**Ionisation energy, band gap and electron affinity for sheets that contain sulfur**

The table lists ionisation energy, band gap and electron affinity for 9 sheets that contain sulfur, calculated with PBE+D3 in CP2K 2026.2. All geometries come from an earlier relaxation with PBE+D3(BJ).

| crystal | form | ionisation energy (eV) | band gap (eV) | electron affinity (eV) |
|---|---|---|---|---|
| As2S3 | 2 layers | 5.5 | 1.732 | 3.7 |
| GaInS2 | 2 layers | 6.0 | 1.524 | 4.5 |
| In2S3 | single layer | 6.9 | 1.084 | 5.8 |
| SiS2 | single layer | 6.5 | 3.264 | 3.2 |
| SnSeS | 3 layers | 6.1 | 0.798 | 5.3 |
| SnS2 | single layer | 6.9 | 1.554 | 5.4 |
| Ga2SeS | single layer | 6.0 | 2.189 | 3.8 |
| CaBiS2F | single layer | 4.9 | 0.722 | 4.2 |
| GaS | parallel, S over Ga | 6.0 | 2.069 | 3.9 |

The band gap and the electron affinity tend to move in opposite directions: a larger band gap mostly comes with a smaller electron affinity. SnS2 does not fit this trend. Its band gap is larger than that of CaBiS2F (1.554 eV against 0.722 eV), yet its electron affinity is larger (5.4 eV against 4.2 eV). The largest electron affinity belongs to In2S3 (5.8 eV), the smallest to SiS2 (3.2 eV).